### Computed density, volume per atom and band gap of crystals that contain tellurium

Listed here are 10 crystals that contain tellurium with their density, volume per atom and band gap. These are calculated values, obtained with PBE+D3(BJ) in SIESTA, not measurements.

| crystal | structure | density (g/cm³) | volume per atom (Å³) | band gap (eV) |
|---|---|---|---|---|
| Sb3AsTe3Se3 | Cm | 6.1 | 28.902 | 0.0 |
| Hg4TeSe3 | P-43m | 7.8 | 30.962 | 0.0 |
| Hg4Te3Se | I-42m | 8.0 | 32.713 | 0.0 |
| CdHg3Te4 | P-43m | 7.4 | 34.128 | 0.0 |
| MgZn3TeS3 | P3m1 | 4.1 | 22.675 | 0.5 |
| Ga4TeSe3 | Cm | 5.1 | 26.034 | 0.5 |
| ZnCdTe2 | R3m | 5.6 | 31.872 | 0.8 |
| BaCuTeF | P4/nmm | 6.4 | 22.539 | 1.2 |
| MgZn2CdTe4 | Pmm2 | 5.1 | 31.530 | 1.3 |
| MgZn3Te4 | Pmm2 | 5.0 | 30.329 | 1.5 |

- A mean band gap of 0.0 eV is found for the 3 crystals that contain mercury, against 0.8 eV for all other crystals in the table.
- The density and the band gap tend to run in opposite directions here. Where the density is higher, the band gap is mostly smaller.
- One exception is BaCuTeF. Its density is higher than that of MgZn3TeS3 (6.4 g/cm³ against 4.1 g/cm³), yet its band gap is larger (1.2 eV against 0.5 eV).